# On the elastic constant C11, maximum zone-centre phonon frequency without LO shift, Poisson's ratio and elastic constant C13 of crystals of space group P3m1

The following table gives the elastic constant C11, maximum zone-centre phonon frequency without LO shift, Poisson's ratio and elastic constant C13 of 7 crystals of space group P3m1. Every value in it was calculated with PET-MAD-S 1.6 in UPET.

```
crystal      C11 (GPa)  max. phonon at Γ, no LO shift (cm⁻¹)  Poisson's ratio  C13 (GPa)
GaB2P3          248.04                                   758             0.19      56.45
CuPtIrRu        451.61                                   259             0.31     129.91
GaInN2          257.14                                   660             0.30      93.51
CuAuPd2Sn       152.19                                   215             0.45      79.11
AlB3AsP3        243.40                                   749             0.19      41.26
Mg2Hg2TeSe3      63.56                                   309             0.36      29.74
CdHgS2           77.88                                   288             0.39      42.34
```

On the whole, crystals with a higher Poisson's ratio have a lower maximum zone-centre phonon frequency without LO shift, though the rule is not strict. Not every pair fits. For Mg2Hg2TeSe3 and CuPtIrRu the Poisson's ratio is 0.36 and 0.31, the maximum zone-centre phonon frequency without LO shift 309 cm⁻¹ and 259 cm⁻¹, so Mg2Hg2TeSe3 has the higher maximum zone-centre phonon frequency without LO shift in spite of its higher Poisson's ratio.